**Films that contain selenium: minimum direct gap, electron affinity and ionisation energy**

For 9 films that contain selenium I computed the minimum direct gap, electron affinity and ionisation energy with HSE06@PBE in GPAW 26.7.0, and the results are collected in the table below. Before these calculations, all structures had been relaxed with PBEsol.

| crystal | crystal structure | film | minimum direct gap (eV) | electron affinity (eV) | ionisation energy (eV) |
|---|---|---|---|---|---|
| ZnSe(110) | zinc blende | 15.9 Å | 2.645 | 3.686 | 6.33 |
| GeSnSeS(110) | Pmc2_1 | 14.6 Å | 1.584 | 3.743 | 5.04 |
| Cd2SeS(110) | – | 9 Å, S at the surface | 2.194 | 4.233 | 6.43 |
| Zn3SeS2(100) | Imm2 | 9.6 Å | 3.357 | 3.303 | 6.66 |
| GeSn2Te2Se(11-20) | P3m1 | 8.5 Å | 1.011 | 3.844 | 4.73 |
| RuSe2(001) | Pa-3 | 11.9 Å | 1.190 | 4.394 | 5.58 |
| Ge2SnTe2Se(11-20) | P3m1 | 4.2 Å | 1.121 | 3.771 | 4.70 |
| Ge4TeSeS2(010) | Cm | 9.9 Å | 1.272 | 3.870 | 4.98 |
| CaSeO4(001) | I4_1/a | 8.7 Å | 5.571 | 3.400 | 8.97 |

There is a general tendency for the minimum direct gap to be larger where the ionisation energy is higher, with some exceptions. The trend breaks for Cd2SeS(110) relative to ZnSe(110), where a higher ionisation energy (6.43 eV rather than 6.33 eV) comes with a minimum direct gap that is smaller, namely 2.194 eV rather than 2.645 eV.